## Fermi velocity, volume per atom and density of states near the Fermi level of crystals with the fcc structure

This table covers 19 crystals with the fcc structure. The columns give Fermi velocity, volume per atom and density of states near the Fermi level, calculated with PBEsol in VASP.

```json
[
  {"crystal": "Fe", "mean Fermi velocity (×10⁵ m/s)": 3.78, "volume per atom (Å³)": 9.892, "DOS within 0.2 eV of the Fermi level (states/eV per atom)": 1.64},
  {"crystal": "Mn", "mean Fermi velocity (×10⁵ m/s)": 4.12, "volume per atom (Å³)": 10.349, "DOS within 0.2 eV of the Fermi level (states/eV per atom)": 1.44},
  {"crystal": "Co", "mean Fermi velocity (×10⁵ m/s)": 3.73, "volume per atom (Å³)": 10.366, "DOS within 0.2 eV of the Fermi level (states/eV per atom)": 1.14},
  {"crystal": "Cr", "mean Fermi velocity (×10⁵ m/s)": 3.33, "volume per atom (Å³)": 11.423, "DOS within 0.2 eV of the Fermi level (states/eV per atom)": 1.76},
  {"crystal": "Ru", "mean Fermi velocity (×10⁵ m/s)": 6.94, "volume per atom (Å³)": 13.375, "DOS within 0.2 eV of the Fermi level (states/eV per atom)": 1.05},
  {"crystal": "V", "mean Fermi velocity (×10⁵ m/s)": 3.51, "volume per atom (Å³)": 13.395, "DOS within 0.2 eV of the Fermi level (states/eV per atom)": 1.70},
  {"crystal": "Tc", "mean Fermi velocity (×10⁵ m/s)": 6.94, "volume per atom (Å³)": 14.041, "DOS within 0.2 eV of the Fermi level (states/eV per atom)": 1.08},
  {"crystal": "Re", "mean Fermi velocity (×10⁵ m/s)": 7.45, "volume per atom (Å³)": 14.605, "DOS within 0.2 eV of the Fermi level (states/eV per atom)": 0.84},
  {"crystal": "Ti", "mean Fermi velocity (×10⁵ m/s)": 3.57, "volume per atom (Å³)": 16.639, "DOS within 0.2 eV of the Fermi level (states/eV per atom)": 1.65},
  {"crystal": "Li", "mean Fermi velocity (×10⁵ m/s)": 7.92, "volume per atom (Å³)": 20.033, "DOS within 0.2 eV of the Fermi level (states/eV per atom)": 0.50},
  {"crystal": "Pr", "mean Fermi velocity (×10⁵ m/s)": 1.44, "volume per atom (Å³)": 22.687, "DOS within 0.2 eV of the Fermi level (states/eV per atom)": 6.24},
  {"crystal": "Sb", "mean Fermi velocity (×10⁵ m/s)": 14.07, "volume per atom (Å³)": 26.184, "DOS within 0.2 eV of the Fermi level (states/eV per atom)": 0.69},
  {"crystal": "Sn", "mean Fermi velocity (×10⁵ m/s)": 15.04, "volume per atom (Å³)": 26.604, "DOS within 0.2 eV of the Fermi level (states/eV per atom)": 0.53},
  {"crystal": "Lu", "mean Fermi velocity (×10⁵ m/s)": 3.70, "volume per atom (Å³)": 27.555, "DOS within 0.2 eV of the Fermi level (states/eV per atom)": 1.37},
  {"crystal": "Pb", "mean Fermi velocity (×10⁵ m/s)": 14.25, "volume per atom (Å³)": 30.046, "DOS within 0.2 eV of the Fermi level (states/eV per atom)": 0.49},
  {"crystal": "Er", "mean Fermi velocity (×10⁵ m/s)": 0.59, "volume per atom (Å³)": 30.311, "DOS within 0.2 eV of the Fermi level (states/eV per atom)": 8.76},
  {"crystal": "Gd", "mean Fermi velocity (×10⁵ m/s)": 2.79, "volume per atom (Å³)": 30.427, "DOS within 0.2 eV of the Fermi level (states/eV per atom)": 2.08},
  {"crystal": "K", "mean Fermi velocity (×10⁵ m/s)": 8.12, "volume per atom (Å³)": 71.011, "DOS within 0.2 eV of the Fermi level (states/eV per atom)": 0.76},
  {"crystal": "Rb", "mean Fermi velocity (×10⁵ m/s)": 7.18, "volume per atom (Å³)": 86.547, "DOS within 0.2 eV of the Fermi level (states/eV per atom)": 0.90}
]
```

Rb has the largest volume per atom in the table, 86.547 Å³. The smallest volume per atom belongs to Fe, with 9.892 Å³. Sorting by density of states near the Fermi level gives no clear order in the volume per atom.